# Values of ionisation energy, band gap and electron affinity in films with (10-10) faces

Using VASP and TPSS, we obtained the ionisation energy, band gap and electron affinity of 8 films with (10-10) faces, listed in the table that follows. All structures were taken from an earlier relaxation with PBEsol.

| crystal | crystal structure | film | ionisation energy (eV) | band gap (eV) | electron affinity (eV) |
|---|---|---|---|---|---|
| Mg2ZnO3(10-10) | P-3m1 | 10.4 Å | 3.870 | 0.185 | 3.69 |
| SiGe3(10-10) | P6_3mc | 13.7 Å, H-capped | 4.400 | 0.689 | 3.71 |
| Ga2InN3(10-10) | – | 8 Å, In at the surface | 4.652 | 0.332 | 4.32 |
| Pb3SeS2(10-10) | P-3m1 | 11.0 Å | 4.793 | 0.854 | 3.94 |
| BP(10-10) | wurtzite | 5.5 Å | 5.410 | 0.962 | 4.45 |
| GaN(10-10) | – | 8 Å, Ga at the surface | 5.598 | 1.685 | 3.91 |
| AlN(10-10) | wurtzite | 8.1 Å | 5.623 | 2.714 | 2.91 |
| BaCl2(10-10) | P-62m | 20.8 Å | 6.902 | 4.834 | 2.07 |

Looking at the ionisation energy, the largest value belongs to BaCl2(10-10) (6.902 eV) and the smallest to Mg2ZnO3(10-10) (3.870 eV). On the whole, the band gap rises with the ionisation energy. The trend does not hold for Ga2InN3(10-10) and SiGe3(10-10). Although the ionisation energy of Ga2InN3(10-10) is higher (4.652 eV versus 4.400 eV), its band gap (0.332 eV) is smaller than that of SiGe3(10-10) (0.689 eV).